### Table of band gap, density, mean nearest-neighbour distance and effective electron mass for crystals of space group R3

We calculated the band gap, density, mean nearest-neighbour distance and effective electron mass of 10 crystals of space group R3 with PBE, using VASP 6.6.1, and list them in the following table. With PBE, calculated volumes are usually a little too large. The densities are correspondingly a little too low.

```
crystal    band gap (eV)  density (g/cm³)  mean nearest-neighbour distance (Å)  electron mass (mₑ)
Ga2InN3            0.693             6.24                                 2.00                 0.1
LaAlBi2O6          2.839             7.64                                 2.09                 0.8
Ag6WSiO8           0.738             6.44                                 1.90                 0.5
CsInPb2F6          3.595             5.71                                 2.49                 0.9
AlGa5N6            2.087             5.50                                 1.94                 0.2
HfSi5C6            1.354             4.79                                 1.91                 0.5
LaGaB2O6           3.510             4.49                                 1.55                 0.6
LuSc3O6            4.321             5.46                                 2.09                 2.0
Al6AsP5            1.900             2.55                                 2.39                 0.3
La5ScO9            3.812             6.02                                 2.28                 1.2
```

Across the table, a larger band gap and a larger effective electron mass generally occur together. The trend does not hold for AlGa5N6 and Ag6WSiO8, among others: AlGa5N6 has the larger band gap of the two (2.087 eV against 0.738 eV) but a smaller effective electron mass (0.2 mₑ against 0.5 mₑ).